## A table of lattice parameter a and net spin moment per atom for crystals of space group Im-3m that contain gallium

Here we look at 9 crystals of space group Im-3m that contain gallium. Their lattice parameter a and net spin moment per atom were calculated with PBE+U, using VASP 6.6.1, and are given in the table.

| crystal | a (Å) | net moment per atom (μB) |
|---|---|---|
| Gd4Ga12Ni | 8.65 | 0.0 |
| Gd4Ga12Ir | 8.69 | 0.0 |
| Gd4MgGa12 | 8.82 | 0.0 |
| Eu4Ga12Pt | 8.90 | 0.0 |
| Eu3Ga2Ni6 | 9.09 | 2.0 |
| Eu3Ga2Fe6 | 9.16 | 0.8 |
| Gd3Ga2Pt6 | 9.58 | 2.0 |
| Gd6Ga4Pt13 | 9.61 | 1.9 |
| Gd3Ga2Au6 | 9.88 | 2.1 |

Crystals with a larger lattice parameter a mostly also have a larger net spin moment per atom. Gd6Ga4Pt13 and Eu3Ga2Ni6 depart from this pattern. The lattice parameter a is larger for Gd6Ga4Pt13 (9.61 Å) than for Eu3Ga2Ni6 (9.09 Å), yet the net spin moment per atom of Gd6Ga4Pt13, at 1.9 μB, is smaller than the 2.0 μB found for Eu3Ga2Ni6.